Calculated formation energy and lattice parameter a for crystals with the zinc-blende structure

We consider 12 crystals with the zinc-blende structure. Their formation energy and lattice parameter a were calculated with SevenNet at the SevenNet-0 level and are listed below.

<table>
<tr><th>crystal</th><th>formation energy (eV/atom)</th><th>a (Å)</th></tr>
<tr><td>PtSi</td><td>-0.310</td><td>5.46</td></tr>
<tr><td>SiGe</td><td>-0.010</td><td>5.60</td></tr>
<tr><td>MgO</td><td>-2.630</td><td>4.62</td></tr>
<tr><td>GaN</td><td>-0.512</td><td>4.55</td></tr>
<tr><td>ErAs</td><td>-1.054</td><td>6.39</td></tr>
<tr><td>SiC</td><td>-0.282</td><td>4.38</td></tr>
<tr><td>AlAs</td><td>-0.497</td><td>5.73</td></tr>
<tr><td>GaSi</td><td>0.118</td><td>5.63</td></tr>
<tr><td>SnC</td><td>0.737</td><td>5.09</td></tr>
<tr><td>BP</td><td>-0.448</td><td>4.53</td></tr>
<tr><td>SnSb</td><td>0.013</td><td>6.79</td></tr>
<tr><td>HfN</td><td>-1.524</td><td>4.91</td></tr>
</table>

No clear connection between the lattice parameter a and the formation energy can be seen among these crystals.